**Surface energy and mean nearest-neighbour distance of films with (10-11) faces**

The table lists surface energy and mean nearest-neighbour distance for 17 films with (10-11) faces. All values are calculated with EAM in LAMMPS.

| crystal | crystal structure | film | surface energy (J/m²) | mean nearest-neighbour distance (Å) |
|---|---|---|---|---|
| Ag(10-11) | R-3m | 12.3 Å | 0.652 | 2.865 |
| MgAl2(10-11) | P-3m1 | 7.6 Å | 0.705 | 2.876 |
| Ag6Au7(10-11) | R-3m | 13.9 Å | 0.903 | 2.732 |
| Al(10-11) | P6_3/mmc | 7.8 Å | 0.987 | 2.794 |
| AlAg(10-11) | R-3m | 7.7 Å | 1.048 | 2.790 |
| Al4Ag(10-11) | R-3m | 5.0 Å | 1.066 | 2.699 |
| AlAu4(10-11) | R-3m | 7.7 Å | 1.066 | 2.750 |
| AlAg4(10-11) | R-3m | 7.5 Å | 1.076 | 2.786 |
| FeCu4(10-11) | R-3m | 8.8 Å | 1.683 | 2.498 |
| Cu3Pd2(10-11) | R-3m | 4.7 Å | 1.702 | 2.473 |
| Pd4Mo(10-11) | R-3m | 4.7 Å | 1.753 | 2.604 |
| Fe2Ni3(10-11) | R-3m | 4.3 Å | 1.861 | 2.411 |
| Cu3Pt2(10-11) | R-3m | 6.9 Å | 2.151 | 2.522 |
| FeNi2Pt2(10-11) | R-3m | 9.1 Å | 2.176 | 2.489 |
| Pd2Pt3(10-11) | R-3m | 9.5 Å | 2.197 | 2.664 |
| Ni2Pt(10-11) | P-3m1 | 4.3 Å | 2.410 | 2.465 |
| Re(10-11) | P6_3/mmc | 8.7 Å | 2.538 | 2.706 |

- Surface energy is highest for Re(10-11) (2.538 J/m²) and lowest for Ag(10-11) (0.652 J/m²).
- On the whole, the higher the surface energy, the smaller the mean nearest-neighbour distance.
- An exception is Re(10-11): its surface energy is higher than that of Cu3Pd2(10-11) (2.538 J/m² against 1.702 J/m²), yet its mean nearest-neighbour distance is larger (2.706 Å against 2.473 Å).